# Calculated lattice parameter a, band gap, density and formation energy of crystals with the zinc-blende structure that contain oxygen

For 6 crystals with the zinc-blende structure that contain oxygen, the lattice parameter a, band gap, density and formation energy were calculated with LDA using GPAW 26.7.0, and the results are collected in the table below.

| crystal | a (Å) | band gap (eV) | density (g/cm³) | formation energy (eV/atom) |
|---|---|---|---|---|
| MgO | 4.5224 | 3.7 | 2.894 | -2.88 |
| ZnO | 4.4773 | 0.7 | 6.022 | -1.70 |
| LiO | 4.3446 | 0.0 | 1.858 | -0.85 |
| HgO | 5.1447 | 0.0 | 10.565 | -0.41 |
| CdO | 4.9835 | 0.0 | 6.892 | -1.17 |
| BeO | 3.7828 | 6.7 | 3.069 | -3.04 |

The highest density in the table belongs to HgO, at 10.565 g/cm³, and the lowest to LiO, at 1.858 g/cm³. There is a broad tendency for a larger lattice parameter a to go with a higher density. The tendency does not hold for MgO and ZnO. The lattice parameter a is 4.5224 Å for MgO and 4.4773 Å for ZnO, while the density is 2.894 g/cm³ and 6.022 g/cm³ respectively, so the density of MgO is lower. The density increases at each step along ZnO 6.022 g/cm³, CdO 6.892 g/cm³, HgO 10.565 g/cm³, in which a single element is replaced by the next one down its group.